**Computed mean nearest-neighbour distance and density for a set of crystals of space group Cm that contain oxygen**

This entry collects mean nearest-neighbour distance and density for 9 crystals of space group Cm that contain oxygen. The values come from PET-OMat-S calculations carried out in UPET. No calculation is needed for the mean atomic mass, which is determined by the formula.

```
crystal	mean nearest-neighbour distance (Å)	mean atomic mass (u)	density (g/cm³)
MgZn2Cd2CoO6	2.03	44.6	5.4
HfSnS3O	2.26	68.2	5.3
ZrHf2SiO8	1.90	50.4	6.4
LuAl2GaO6	1.84	39.5	5.7
MgZn2CdO4	2.02	41.4	5.1
HfIn2SiO7	1.85	49.8	5.9
TiV3O8	1.85	27.4	3.8
Mg2SiGeO6	1.79	24.5	3.6
ZnSn2PbO6	2.06	60.6	5.9
```

There is a broad tendency for the mean atomic mass and the mean nearest-neighbour distance to rise together, with some exceptions. ZrHf2SiO8 and MgZn2Cd2CoO6 run against this trend. The mean atomic mass of ZrHf2SiO8 is higher (50.4 u versus 44.6 u), while its mean nearest-neighbour distance is smaller (1.90 Å versus 2.03 Å). Comparing HfIn2SiO7 with MgZn2CdO4 gives a further exception. Although the mean atomic mass is higher for HfIn2SiO7 (49.8 u) than for MgZn2CdO4 (41.4 u), the mean nearest-neighbour distance of HfIn2SiO7 (1.85 Å) is smaller than that of MgZn2CdO4 (2.02 Å). HfSnS3O has the largest mean nearest-neighbour distance in the table, at 2.26 Å, while Mg2SiGeO6 has the smallest, at 1.79 Å. Whether each of these crystals can actually be made is not settled by such calculations. Some are known only on paper.